Calculated mean nearest-neighbour distance and shear modulus of crystals of space group Imm2

The table lists the mean nearest-neighbour distance and shear modulus of 19 crystals of space group Imm2, calculated with Stillinger-Weber in LAMMPS 22 Jul 2025.

| crystal | mean nearest-neighbour distance (Å) | shear modulus (GPa) |
|---|---|---|
| Zn3Cd2Te4Se | 2.65 | 21.8 |
| Cd5TeSe4 | 2.64 | 28.1 |
| Zn2HgTe2Se | 2.59 | 20.2 |
| ZnCd2Se3 | 2.52 | 30.2 |
| Hg3TeSeS | 2.62 | 17.1 |
| Cd4HgTe5 | 2.80 | 18.7 |
| ZnCdHgSe3 | 2.55 | 25.1 |
| Cd2Hg3Te3Se2 | 2.70 | 18.6 |
| Zn4CdTe4S | 2.55 | 23.8 |
| Hg7SeS6 | 2.54 | 23.3 |
| Hg7Se6S | 2.61 | 19.5 |
| Cd5Hg2Te6Se | 2.75 | 19.2 |
| ZnCd2Hg2S5 | 2.48 | 29.1 |
| Hg5TeSeS3 | 2.59 | 19.1 |
| Zn2HgSe3 | 2.49 | 24.0 |
| Cd2HgTe2S | 2.68 | 21.0 |
| CdHg4S5 | 2.53 | 27.2 |
| Cd4HgS5 | 2.53 | 37.7 |
| ZnCd4Se3S2 | 2.50 | 34.8 |

Cd4HgTe5 has the largest mean nearest-neighbour distance, 2.80 Å, and ZnCd2Hg2S5 the smallest, 2.48 Å. In most cases, the crystals with the higher shear modulus have the smaller mean nearest-neighbour distance. Exceptions exist. For Cd5TeSe4, the shear modulus is 28.1 GPa and the mean nearest-neighbour distance 2.64 Å, for Hg7SeS6 they are 23.3 GPa and 2.54 Å, so the shear modulus of Cd5TeSe4 is higher while its mean nearest-neighbour distance is larger. Whether each of these crystals can actually be made is not shown by such calculations, and some are known only on paper.